For 11 crystals of three elements, the transverse speed of sound, Grüneisen parameter, heat capacity at 300 K and mean nearest-neighbour distance were obtained from PET-OMAD-S calculations in UPET 0.3.1 and are collected in the following table.

| crystal | transverse speed of sound (km/s) | Grüneisen parameter at 300 K | isobaric heat capacity at 300 K (J/(K·mol of atoms)) | mean nearest-neighbour distance (Å) |
|---|---|---|---|---|
| Al3PN2 (P3m1) | 4.88 | 0.8 | 17.94 | 1.9697 |
| K2BrCl (P4/mmm) | 1.89 | 1.7 | 25.99 | 3.2040 |
| ZrAlNi2 (Heusler) | 2.29 | 2.2 | 23.94 | 2.6217 |
| ScAl3Ir4 (Im-3m) | 2.94 | 1.8 | 22.76 | 2.6315 |
| ZnAl2Te4 (I-4) | 2.01 | 0.7 | 23.57 | 2.6362 |
| Mg3ZnO4 (Cm) | 3.42 | 0.5 | 18.91 | 1.9720 |
| MgZnTe2 (P3m1) | 1.82 | 0.4 | 23.78 | 2.6727 |
| In2HgTe4 (I-4) | 1.46 | 0.9 | 24.67 | 2.8139 |
| Hf3TaC4 (Pm-3m) | 3.58 | 1.7 | 19.00 | 2.2797 |
| Al2NiCu (Heusler) | 2.78 | 2.3 | 23.46 | 2.5139 |
| Al3GaSb4 (Pm) | 2.41 | 0.5 | 23.11 | 2.6542 |

Among the crystals considered, Al3PN2 has the highest transverse speed of sound, at 4.88 km/s, while the lowest transverse speed of sound, 1.46 km/s, is obtained for In2HgTe4. A higher heat capacity at 300 K is generally accompanied by a lower transverse speed of sound, although the trend is not strict. This tendency does not hold for K2BrCl and MgZnTe2. Although K2BrCl has the higher heat capacity at 300 K of the two (25.99 J/(K·mol of atoms) against 23.78 J/(K·mol of atoms)), its transverse speed of sound, 1.89 km/s, is higher than that of MgZnTe2, 1.82 km/s. The mean transverse speed of sound amounts to 1.76 km/s for the 3 crystals that contain tellurium and to 3.02 km/s for the others.